We ran r2SCAN calculations in the unnamed code on 15 point defects in crystals that contain silicon, and what you see in the table are the resulting density of states near the Fermi level and change in volume per atom.

```
crystal,crystal structure,defect,DOS within 0.4 eV of the Fermi level (states/eV per atom),change in volume (%)
Si2Sn,C2/m,8.33% As,0.14,-0.8
Si3Ge2C,Cm,25% As,0.17,0.4
Pt3IrSi4,Pm,16.7% Ga,0.23,1.3
W3Si5Ge,Fmm2,20% In,0.27,7.5
ZrTi3Si8,Amm2,"As-doped, cell of 36 atoms",0.30,0.6
ZrCuSi2,P4/nmm,"Ge-doped, −1% biaxial strain in the (001) plane, cell of 32 atoms",0.32,0.3
NbSiC2,P3m1,"P-doped, cell of 36 atoms",0.35,2.3
WSiC2,P6_3mc,"Nb-doped, cell of 32 atoms",0.35,0.8
Hf5Si3,P6_3/mcm,"Ge-doped, cell of 48 atoms",0.45,0.2
TiSi,Cmmm,"Nb-doped, cell of 32 atoms",0.55,0.7
ZrNi2Si2,I4/mmm,5.56% Ga,0.58,0.5
Hf3Si2,P4/mbm,"Al-doped, cell of 30 atoms",0.63,0.6
Ti3Ta2Si3,Ama2,"Al-doped, cell of 32 atoms",0.69,0.7
Sr2Ni2SiGe,Pmm2,"Al-doped, cell of 24 atoms",0.76,0.7
Co3Si,P6_3/mmc,"As-doped, cell of 24 atoms",1.07,1.0
```

For change in volume per atom and density of states near the Fermi level, there's no clear pattern across the table. For the change in volume per atom, the 3 crystals that contain germanium give a mean of 2.9 %, and all the others a mean of 0.7 %.